# Crystals that contain mercury compared by entropy at 298 K, linear thermal expansion coefficient at 300 K and density

The table below lists 6 crystals that contain mercury with their entropy at 298 K, linear thermal expansion coefficient at 300 K and density, all of them calculated with PET-OMAD-S in UPET.

| crystal | structure | entropy at 298 K (J/(K·mol of atoms)) | linear thermal expansion at 300 K (×10⁻⁶/K) | density (g/cm³) |
|---|---|---|---|---|
| Zn3HgTe4 | P-43m | 44 | 7.79 | 6.369 |
| MgHgS2 | P3m1 | 36 | 3.98 | 5.025 |
| Zn3HgSe4 | P-43m | 40 | 6.48 | 6.204 |
| SrHgO2 | R-3m | 31 | 9.88 | 6.701 |
| Y2ZnHg | Heusler | 46 | 14.11 | 7.891 |
| Cd2HgS3 | Imm2 | 39 | 3.83 | 5.794 |

Looking across the table, a larger linear thermal expansion coefficient at 300 K tends to come with a higher density. An exception is MgHgS2: its linear thermal expansion coefficient at 300 K is larger than that of Cd2HgS3 (3.98 ×10⁻⁶/K against 3.83 ×10⁻⁶/K), yet its density is lower (5.025 g/cm³ against 5.794 g/cm³). The 3 crystals that contain zinc have a mean density of 6.821 g/cm³, while the others average 5.840 g/cm³. Y2ZnHg comes out with the highest density in the table, 7.891 g/cm³, while MgHgS2 has the lowest, 5.025 g/cm³.